### Calculated mean nearest-neighbour distances of crystals that contain sulfur

Calculations with LDA in SIESTA 5.4.2 gave the mean nearest-neighbour distances of the 17 crystals that contain sulfur listed here. The mean atomic mass is listed for reference. It was not computed. It is fixed by the formula.

| crystal | mean atomic mass (u) | mean nearest-neighbour distance (Å) |
|---|---|---|
| Pb2SeS (C2/c) | 131.4 | 2.9685 |
| BiSb3Te5S (R3m) | 124.4 | 2.9851 |
| Ti2W2Te6SeS (Pm) | 111.7 | 2.5930 |
| Sn4Te2SeS (Pm) | 105.1 | 2.8211 |
| Cd3Te2S (Cm) | 104.1 | 2.6228 |
| Sb4Te3S3 (R3m) | 96.6 | 2.8779 |
| Ni3Pb2S2 (R-3m) | 93.5 | 2.3308 |
| KBiS2 (R-3m) | 78.0 | 2.9060 |
| NbMoSe2S2 (P-6m2) | 68.5 | 2.4909 |
| ZrHfS4 (P4/nbm) | 66.3 | 2.4808 |
| Cs2RbTaS8 (I-42m) | 65.7 | 2.4103 |
| TiMo3S8 (Imm2) | 49.3 | 2.3847 |
| TiCu4S4 (I-42m) | 47.8 | 2.2677 |
| AlCdS2F (P4/mmm) | 44.5 | 2.2423 |
| Co2NiS4 (spinel) | 43.5 | 2.1464 |
| NaLiS2 (P6_3/mmc) | 23.5 | 2.4575 |
| CaSO4 (P6_222) | 22.7 | 1.6270 |

In this set, BiSb3Te5S has the largest mean nearest-neighbour distance: 2.9851 Å. CaSO4 lies at the other end, with 1.6270 Å. Now compare mean nearest-neighbour distance and mean atomic mass. Crystals with a larger mean nearest-neighbour distance mostly have a higher mean atomic mass as well. This is a tendency, not a strict rule. Not every pair follows the trend. For KBiS2 the mean nearest-neighbour distance is 2.9060 Å and the mean atomic mass is 78.0 u. For Ti2W2Te6SeS they are 2.5930 Å and 111.7 u. So KBiS2 has the larger mean nearest-neighbour distance, but its mean atomic mass is lower. These results say nothing about whether each crystal can be made. A few of them are known only on paper.